For 18 crystals that contain zinc we tabulate the band gaps. These are computed results, obtained with HSEsol using VASP 6.6.1. The crystal structures had been relaxed beforehand with a different method, r2SCAN. The column of mean atomic masses needs no calculation, since it comes straight from the formula.

```
crystal,structure,mean atomic mass (u),band gap (eV)
HgZnTe2,Cm,130.29,0.814
LaZnAuAs2,P3m1,110.22,0.000
Zn5PbTe5S,P3m1,100.35,0.757
ZnGeAs2,Aem2,71.96,0.296
Zn3As2,Pn-3m,69.20,0.000
Zn3Cd3Se2S4,P3m1,68.30,2.091
Zn3Cd2Se2S3,R3m,67.51,2.186
Zn3CdHgS5,R3m,66.94,1.660
MgZn3Se2S2,P3m1,55.31,2.614
Zn4SeS3,Pm,54.58,2.879
ZnCdO2,P4/mmm,52.45,0.793
MgZnCd2O4,P1,47.31,1.904
Zn3CdO4,Pm-3m,46.57,0.935
ZnCl2,Pna2_1,45.43,5.493
MgZn2CdO4,Amm2,41.43,2.185
ZnO,wurtzite,40.69,2.368
ZnAl2SnN4,Pm,36.76,2.050
Zn2AlGa3O8,R-3m,35.35,4.597
```

Averaged over the 3 crystals that contain arsenic, the band gap is 0.099 eV. For the remaining crystals it is 2.222 eV. The mean atomic mass and the band gap tend to move in opposite directions: a higher mean atomic mass mostly goes with a smaller band gap. The trend does not hold for Zn3Cd2Se2S3 and Zn3CdO4. Although the mean atomic mass of Zn3Cd2Se2S3 is higher (67.51 u against 46.57 u), its band gap of 2.186 eV is larger than the 0.935 eV of Zn3CdO4.